Table of lattice parameter a, longitudinal speed of sound and lattice parameter b: crystals of space group Cmmm that contain oxygen

Using the unnamed code at the LDA level, I obtained the lattice parameter a, longitudinal speed of sound and lattice parameter b of 6 crystals of space group Cmmm that contain oxygen, as listed below.

```
crystal,a (Å),longitudinal speed of sound (km/s),b (Å)
WMoO4,6.91,7.663,6.93
ZrNb3O8,6.81,7.746,6.87
ZrHf3O8,6.78,6.603,6.79
HfWO4,6.73,5.965,6.89
ZrGe3O8,6.28,8.124,6.43
ZrSi3O8,5.97,10.162,6.24
```

In this table ZrSi3O8 has the highest longitudinal speed of sound, 10.162 km/s, and HfWO4 the lowest, 5.965 km/s. The longitudinal speed of sound and the lattice parameter b tend to move in opposite directions: where the longitudinal speed of sound is higher, the lattice parameter b is mostly smaller. I note an exception in WMoO4 and ZrHf3O8: WMoO4 has the higher longitudinal speed of sound (7.663 km/s, against 6.603 km/s for ZrHf3O8), while its lattice parameter b of 6.93 Å is larger than the 6.79 Å of ZrHf3O8.